### Calculated mean nearest-neighbour distance and formation energy for crystals that contain tungsten

Calculated with RPBE in GPAW 26.7.0: mean nearest-neighbour distance and formation energy of 7 crystals that contain tungsten.

```
crystal  structure  mean nearest-neighbour distance (Å)  formation energy (eV/atom)
AuW3         Fm-3m                               2.7965                        0.57
WMo           R-3m                               2.7387                        0.39
Au3W         Fm-3m                               2.8481                        0.57
TaWGe4      P4/mmm                               2.7533                       -0.03
TaAl4W      P4/mmm                               2.7397                       -0.01
TaWSi4      P4/mmm                               2.6611                       -0.34
AgW      CsCl type                               2.8003                        1.20
```

As a rule, where the formation energy is higher, the mean nearest-neighbour distance is larger too. WMo and TaWGe4 go against this. WMo has the higher formation energy (0.39 eV/atom against -0.03 eV/atom), yet its mean nearest-neighbour distance is smaller: 2.7387 Å against 2.7533 Å. Split the table into the 3 crystals that contain tantalum and the rest. The mean formation energy is -0.13 eV/atom in the first group and 0.68 eV/atom in the second.